Here are 18 films that contain aluminium with their minimum direct gap, electron affinity and ionisation energy, calculated with r2SCAN using GPAW. Relaxation of the structures was done earlier, with PBEsol.

| crystal | crystal structure | film | minimum direct gap (eV) | electron affinity (eV) | ionisation energy (eV) |
|---|---|---|---|---|---|
| Al2GaInP4(010) | Cm | 9.8 Å | 1.59 | 4.4 | 5.76 |
| Al2GaP3(100) | I-4m2 | 3.9 Å | 2.64 | 3.6 | 6.15 |
| AlGa2AsP2(11-20) | P3m1 | 7.8 Å | 1.77 | 4.2 | 5.63 |
| AlGa3As2P2(010) | Cm | 9.8 Å | 1.61 | 4.4 | 5.49 |
| Al2Ga4Sb3As3(11-20) | – | 8 Å, Sb at the surface | 1.24 | 4.0 | 4.74 |
| GaAlN2(11-20) | P3m1 | 7.9 Å | 2.66 | 3.3 | 5.93 |
| LiAlH4(110) | P-43m | 8.5 Å | 4.73 | 2.7 | 6.96 |
| AlGaPN(11-20) | P3m1 | 7.0 Å | 1.48 | 4.1 | 5.56 |
| AlP(11-20) | wurtzite | 9.7 Å | 2.25 | 3.8 | 6.08 |
| AlGaS3(100) | C2/m | 7.6 Å | 1.27 | 5.4 | 6.53 |
| AlTlAsP(11-20) | P3m1 | 10.3 Å | 1.03 | 4.3 | 5.14 |
| GaAlAs2(11-20) | R3m | 8.0 Å | 1.82 | 4.1 | 5.46 |
| Al2GaAs3(010) | Imm2 | 12.1 Å | 1.96 | 4.1 | 5.45 |
| AlGa2As3(010) | Imm2 | 18.1 Å | 1.66 | 4.2 | 5.38 |
| Al2GaIn2P5(010) | Cm | 7.9 Å | 1.92 | 4.1 | 5.75 |
| Al3As2P(11-20) | P3m1 | 5.9 Å | 0.67 | 5.1 | 5.65 |
| AlAs(110) | – | 14 Å, As at the surface | 1.69 | 4.5 | 5.64 |
| Al2AsP(11-20) | R3m | 7.9 Å | 1.88 | 4.3 | 5.84 |

In terms of minimum direct gap, the range runs from 0.67 eV for Al3As2P(11-20) up to 4.73 eV for LiAlH4(110). Where the electron affinity is larger, the minimum direct gap tends to be smaller.

Against this, Al2AsP(11-20) has a larger electron affinity than Al2Ga4Sb3As3(11-20) (4.3 eV against 4.0 eV), while its minimum direct gap is larger: 1.88 eV against 1.24 eV. A mean minimum direct gap of 1.53 eV holds for the 10 crystals that contain arsenic, compared with 2.32 eV for the others.